### Films that contain nickel: density of states near the Fermi level, mean nearest-neighbour distance and work function

The table lists the density of states near the Fermi level, mean nearest-neighbour distance and work function of 13 films that contain nickel. All values were calculated with LDA in CP2K 2026.2.

| crystal | crystal structure | film | DOS within 0.2 eV of the Fermi level (states/eV per atom) | mean nearest-neighbour distance (Å) | work function (eV) |
|---|---|---|---|---|---|
| NiSi2(111) | fluorite | 9.4 Å | 0.309 | 2.2829 | 4.552 |
| Co3Ni2Si10(100) | C2/m | 10.8 Å | 0.369 | 2.2528 | 5.064 |
| NiSi(001) | – | 11 Å, Si at the surface | 0.393 | 2.2427 | 4.425 |
| CoNiSi4(100) | P4/nmm | 5.6 Å | 0.451 | 2.2702 | 5.081 |
| TiNiSi4(11-20) | R-3m | 3.6 Å | 0.494 | 2.2755 | 4.416 |
| TiNiSi2(100) | Pmmn | 9.6 Å | 0.572 | 2.3099 | 4.749 |
| CdNiSn2(10-10) | – | 7 Å, Sn at the surface | 0.573 | 2.5673 | 4.379 |
| Ni2B(100) | I4/mcm | 4.9 Å | 0.583 | 1.9354 | 4.496 |
| Ni4Te3Se(10-10) | – | 14 Å, Se at the surface | 0.648 | 2.5397 | 5.087 |
| CoNi3Si2(010) | P2_1/m | 7.3 Å | 0.666 | 2.2560 | 5.123 |
| Ni3CuSn2(001) | – | 13 Å, Sn at the surface | 0.701 | 2.4603 | 4.603 |
| AlNi(11-20) | R-3m | 4.1 Å | 0.866 | 2.3973 | 4.409 |
| VNi2(010) | Immm | 8.8 Å | 1.235 | 2.4348 | 4.746 |

In this table, the work function of CoNi3Si2(010) is the largest, at 5.123 eV. That of CdNiSn2(10-10) is the smallest, at 4.379 eV. We find no clear link between the work function and the mean nearest-neighbour distance here. Crystals that contain cobalt number 3. On average their work function is 5.089 eV, against 4.586 eV for the others.